### The transverse speed of sound, bulk modulus and formation energy of crystals of space group P-4m2

The table collects calculated transverse speed of sound, bulk modulus and formation energy for 10 crystals of space group P-4m2. The method was PBEsol, and the program VASP 6.6.1.

```
crystal,transverse speed of sound (km/s),bulk modulus (GPa),formation energy (eV/atom)
Ti2NiPtGe2,2.96,162.7,-0.8005
In2BiSb,1.59,39.0,-0.0025
InAgSe2,1.57,54.5,-0.3600
In2BiAs,1.64,44.0,-0.0262
SiGeSn6,2.18,48.1,0.0685
Lu2TaNbSi4O16,4.05,223.4,-3.0896
Al3InP4,3.68,81.7,-0.4714
Cd2TeS,1.65,50.1,-0.4612
MgCdO2,2.39,112.4,-1.8411
AlInAs2,2.60,63.6,-0.3053
```

The formation energy ranges from −3.0896 eV/atom for Lu2TaNbSi4O16 to 0.0685 eV/atom for SiGeSn6. Crystals with a higher bulk modulus mostly have a lower formation energy. The tendency has exceptions. One is AlInAs2, which has a higher bulk modulus than Cd2TeS (63.6 GPa against 50.1 GPa) but a formation energy of −0.3053 eV/atom, higher than the −0.4612 eV/atom of Cd2TeS.